### Crystals that contain oxygen: volume per atom, band gap and density

This table covers 12 crystals that contain oxygen. Its columns give the volume per atom, band gap and density. The numbers come from LDA calculations run in Quantum ESPRESSO. Note the mean atomic mass in the table. It depends only on the formula and is not a calculation result.

| crystal | volume per atom (Å³) | mean atomic mass (u) | band gap (eV) | density (g/cm³) |
|---|---|---|---|---|
| PbO (P4/nmm) | 18.916 | 111.6 | 1.0 | 9.80 |
| Ge2SnO6 (C222) | 17.855 | 40.0 | 2.6 | 3.72 |
| InAuO (P4/mmm) | 16.524 | 109.3 | 0.0 | 10.98 |
| HfSO (P2_13) | 14.670 | 75.5 | 2.7 | 8.55 |
| BaSrNb2O6 (Fm-3m) | 12.986 | 50.7 | 0.0 | 6.48 |
| SiGeN2O (P2_1) | 12.635 | 28.9 | 4.0 | 3.80 |
| CaCO3 (R-3c) | 11.611 | 20.0 | 5.0 | 2.86 |
| HfTa2NbO8 (Cmm2) | 11.527 | 63.4 | 0.0 | 9.14 |
| KLaTi2O6 (Fm-3m) | 11.424 | 37.0 | 1.8 | 5.37 |
| Ta2NbRuO8 (Cmm2) | 11.056 | 57.0 | 0.0 | 8.56 |
| La2AlFeO6 (Fm-3m) | 10.454 | 45.7 | 0.0 | 7.25 |
| Ti2SiGeO8 (Imm2) | 9.255 | 27.0 | 1.4 | 4.85 |

A pattern appears when we sort by density. As the density becomes higher, the band gap mostly becomes smaller. Some crystals may break the pattern. Take PbO and BaSrNb2O6 as a counterexample. Their density values are 9.80 g/cm³ and 6.48 g/cm³. Their band gap values are 1.0 eV and 0.0 eV. So PbO has the higher density, but its band gap is larger. HfSO and Ti2SiGeO8 give a further exception. Look first at the density. HfSO has 8.55 g/cm³, and Ti2SiGeO8 has 4.85 g/cm³. Now look at the band gap. HfSO has 2.7 eV, and Ti2SiGeO8 has 1.4 eV. So the band gap of HfSO is larger, even though its density is higher. Compare HfSO and Ta2NbRuO8. Their density is almost the same, 8.55 g/cm³ and 8.56 g/cm³. Their band gap is clearly different, 2.7 eV and 0.0 eV. The table contains 3 crystals that contain niobium. For these, the mean band gap comes to 0.0 eV. For all others it comes to 2.1 eV.